The electron affinity, band gap and ionisation energy shown here for 17 films that contain chlorine were not measured but calculated, with LDA as implemented in GPAW 26.7.0. Before these calculations, the structures were relaxed with PBEsol.

\begin{tabular}{lrrrrr}
\hline
crystal & crystal structure & film & electron affinity (eV) & band gap (eV) & ionisation energy (eV) \\
\hline
KClO3(010) & – & 8 Å, O at the surface & 1.968 & 4.9 & 6.91 \\
CaCl2(001) & – & 10 Å, Ca at the surface & 2.105 & 4.9 & 6.96 \\
RbCl(001) & rock salt & 13.1 Å & 1.677 & 4.6 & 6.27 \\
Li4BrCl3(010) & C2/m & 9.1 Å & 2.014 & 4.6 & 6.60 \\
Ba2Ca3Cl10(001) & – & 10 Å, Ba at the surface & 1.481 & 4.1 & 5.56 \\
Mg3H2Cl4(100) & I4/mmm & 14.6 Å & 3.815 & 3.7 & 7.49 \\
Mg2BrCl3(11-20) & P-6m2 & 4.3 Å & 3.740 & 3.3 & 7.04 \\
Na2HCl(11-20) & – & 7 Å, Cl at the surface & 1.780 & 3.2 & 4.99 \\
Na4H2BrCl(11-20) & – & 7 Å, Br at the surface & 2.033 & 3.2 & 5.21 \\
Na4H2ClF(11-20) & – & 7 Å, F at the surface & 1.310 & 2.9 & 4.16 \\
CsTlICl(110) & P4mm & 10.2 Å & 2.481 & 2.6 & 5.11 \\
PbCl2(010) & Pnma & 6.7 Å & 4.571 & 2.6 & 7.15 \\
K3Se2Cl3O7(010) & – & 8 Å, Se at the surface & 3.649 & 2.3 & 5.96 \\
Mg2PCl(11-20) & P-6m2 & 11.2 Å & 3.785 & 1.3 & 5.13 \\
CdBiS2Cl(001) & Pnma & 18.8 Å & 4.383 & 0.9 & 5.28 \\
AgCl(001) & rock salt & 16.3 Å & 4.908 & 0.7 & 5.62 \\
Mg2AsCl(11-20) & R3m & 10.9 Å & 4.073 & 0.7 & 4.73 \\
\hline
\end{tabular}

In most cases, a larger band gap was accompanied by a smaller electron affinity. This did not hold for CaCl2(001) and Na4H2ClF(11-20). The band gap of CaCl2(001), 4.9 eV, exceeded that of Na4H2ClF(11-20), 2.9 eV, but the electron affinity of CaCl2(001) was larger, at 2.105 eV against 1.310 eV. Mg3H2Cl4(100) and CsTlICl(110) also departed from the tendency: the band gap of Mg3H2Cl4(100) was larger (3.7 eV compared with 2.6 eV), but its electron affinity (3.815 eV) was larger than the electron affinity of CsTlICl(110) (2.481 eV).